Below are energy above the bulk and minimum direct gap for 11 sheets that contain oxygen. They come from calculations with rev-vdW-DF2, carried out in VASP.

| crystal | form | energy above the bulk (J/m²) | minimum direct gap (eV) |
|---|---|---|---|
| LiHO | 2 layers | 0.26 | 3.6 |
| Pb3SO6 | single layer | 0.62 | 2.9 |
| MgPb3O4 | single layer | 0.23 | 2.7 |
| V2PbO6 | single layer | 0.71 | 2.2 |
| V2Sn3O8 | 3 layers | 0.34 | 2.0 |
| AlBCO | single layer | 0.41 | 2.0 |
| AgNO2 | single layer | 0.44 | 1.8 |
| WO2 | 2 layers | 0.32 | 1.7 |
| CdSn5O6 | single layer | 0.44 | 1.5 |
| NiO2 | 2 layers | 0.31 | 1.3 |
| ZnPtO2 | 2 layers | 0.49 | 0.8 |

The minimum direct gap is largest for LiHO, with 3.6 eV, and smallest for ZnPtO2, with 0.8 eV. There is no clear link between energy above the bulk and minimum direct gap in this set.